## Table of crystals that contain aluminium with formation energy, elastic constant C33, bulk modulus and shear modulus

The table lists the formation energy, elastic constant C33, bulk modulus and shear modulus of 9 crystals that contain aluminium. All values were calculated with SevenNet-l3i5 in SevenNet.

```
crystal            formation energy (eV/atom)  C33 (GPa)  bulk modulus (GPa)  shear modulus (GPa)
Al3Cu3Ru2 (P-6m2)                       −0.16      209.9              125.01                   19
Al6CoCu2Ag (P3m1)                       −0.25      141.3              106.03                   34
Al3Cu3Rh2 (P-6m2)                       −0.40      230.4              137.11                   28
Ta2AlRu3 (P4/mmm)                       −0.55      382.9              252.79                   31
Nb5Al2C3 (R-3m)                         −0.56      277.5              184.28                   79
AlGaHg2O4 (P-3m1)                       −1.46      297.9              128.50                   38
Al2SnPbO6 (P-3m1)                       −1.94      219.9              126.93                   42
MgAlInO4 (R3m)                          −2.40      248.2              150.92                   61
LaScTiAlO6 (R3)                         −3.14      228.3              160.44                   65
```

Crystals with a higher elastic constant C33 mostly have a higher bulk modulus as well. The tendency does not hold for AlGaHg2O4 and LaScTiAlO6. The elastic constant C33 of AlGaHg2O4 is 297.9 GPa, that of LaScTiAlO6 is 228.3 GPa. The bulk modulus of AlGaHg2O4 is 128.50 GPa, that of LaScTiAlO6 is 160.44 GPa, so it is lower for AlGaHg2O4. Split the table into two groups. The 3 crystals that contain copper have a mean elastic constant C33 of 193.9 GPa. The rest have a mean of 275.8 GPa. The highest elastic constant C33 in the table belongs to Ta2AlRu3, at 382.9 GPa. The lowest belongs to Al6CoCu2Ag, at 141.3 GPa.